# Work function and surface energy of films that contain palladium, computed values

For 10 films that contain palladium, the work function and surface energy given here were obtained from PBEsol calculations carried out with Quantum ESPRESSO.

| crystal | crystal structure | film | work function (eV) | surface energy (J/m²) |
|---|---|---|---|---|
| Ag3Pd(11-20) | P-6m2 | 7.1 Å | 4.40 | 1.4 |
| ZnAlPd4(100) | Pmn2_1 | 4.1 Å | 4.78 | 1.8 |
| PdSb2(001) | C2/c | 15.0 Å | 4.55 | 0.8 |
| AuPd3(111) | Cu3Au type | 4.5 Å | 5.44 | 1.6 |
| Pd2Si(10-10) | P-62m | 5.6 Å | 4.76 | 1.8 |
| CoNiPd2(110) | Pmmm | 4.3 Å | 5.18 | 1.9 |
| LiPd(11-20) | WC type | 9.6 Å | 3.49 | 1.3 |
| SrFePdGe2(100) | I-4m2 | 4.2 Å | 3.75 | 1.2 |
| SrPd2As2(100) | I4/mmm | 6.5 Å | 3.92 | 0.9 |
| Ni3Pd2(100) | C2/m | 11.0 Å | 5.01 | 2.3 |

In general, a higher surface energy goes along with a larger work function in this set. LiPd(11-20) and PdSb2(001) go against this: LiPd(11-20) has the higher surface energy of the two (1.3 J/m² against 0.8 J/m²), yet its work function is smaller (3.49 eV against 4.55 eV). The surface energy ranges from 0.8 J/m² for PdSb2(001) up to 2.3 J/m² for Ni3Pd2(100).